**Densities of states near the Fermi level of crystals that contain oxygen**

The densities of states near the Fermi level of 15 crystals that contain oxygen in this table come from PW91 calculations in FLEUR. The crystal structures were relaxed beforehand with PBE. The mean atomic mass is not a calculated result. It follows from the formula.

```json
[
  {"crystal": "LaFeO3", "structure": "cubic perovskite", "mean atomic mass (u)": 48.6, "DOS within 0.2 eV of the Fermi level (states/eV per atom)": 0.49},
  {"crystal": "Ba2LiOsO6", "structure": "Fm-3m", "mean atomic mass (u)": 56.8, "DOS within 0.2 eV of the Fermi level (states/eV per atom)": 0.52},
  {"crystal": "NaNbO2", "structure": "R-3m", "mean atomic mass (u)": 37.0, "DOS within 0.2 eV of the Fermi level (states/eV per atom)": 0.36},
  {"crystal": "SrMoO3", "structure": "cubic perovskite", "mean atomic mass (u)": 46.3, "DOS within 0.2 eV of the Fermi level (states/eV per atom)": 0.38},
  {"crystal": "BaNbO3", "structure": "cubic perovskite", "mean atomic mass (u)": 55.6, "DOS within 0.2 eV of the Fermi level (states/eV per atom)": 0.26},
  {"crystal": "SrRuO3", "structure": "cubic perovskite", "mean atomic mass (u)": 47.3, "DOS within 0.2 eV of the Fermi level (states/eV per atom)": 0.44},
  {"crystal": "AlGaO3", "structure": "cubic perovskite", "mean atomic mass (u)": 28.9, "DOS within 0.2 eV of the Fermi level (states/eV per atom)": 0.46},
  {"crystal": "NiAgO2", "structure": "P6_3/mmc", "mean atomic mass (u)": 49.6, "DOS within 0.2 eV of the Fermi level (states/eV per atom)": 0.52},
  {"crystal": "RuWO4", "structure": "Cmmm", "mean atomic mass (u)": 58.2, "DOS within 0.2 eV of the Fermi level (states/eV per atom)": 0.47},
  {"crystal": "NbWO4", "structure": "Cmmm", "mean atomic mass (u)": 56.8, "DOS within 0.2 eV of the Fermi level (states/eV per atom)": 0.50},
  {"crystal": "TiNbPb2O6", "structure": "P4/mmm", "mean atomic mass (u)": 65.1, "DOS within 0.2 eV of the Fermi level (states/eV per atom)": 0.26},
  {"crystal": "NbSO", "structure": "Cmmm", "mean atomic mass (u)": 47.0, "DOS within 0.2 eV of the Fermi level (states/eV per atom)": 0.54},
  {"crystal": "SrNbO3", "structure": "cubic perovskite", "mean atomic mass (u)": 45.7, "DOS within 0.2 eV of the Fermi level (states/eV per atom)": 0.25},
  {"crystal": "TiIrO4", "structure": "Cmmm", "mean atomic mass (u)": 50.7, "DOS within 0.2 eV of the Fermi level (states/eV per atom)": 0.39},
  {"crystal": "NaNbO2", "structure": "P3m1", "mean atomic mass (u)": 37.0, "DOS within 0.2 eV of the Fermi level (states/eV per atom)": 0.52}
]
```

The highest density of states near the Fermi level belongs to NbSO (0.54 states/eV per atom), the lowest to SrNbO3 (0.25 states/eV per atom). Sorting by the mean atomic mass leaves the density of states near the Fermi level without a clear pattern. With almost equal mean atomic mass (46.3 u and 45.7 u), SrMoO3 and SrNbO3 still differ in density of states near the Fermi level, at 0.38 states/eV per atom and 0.25 states/eV per atom.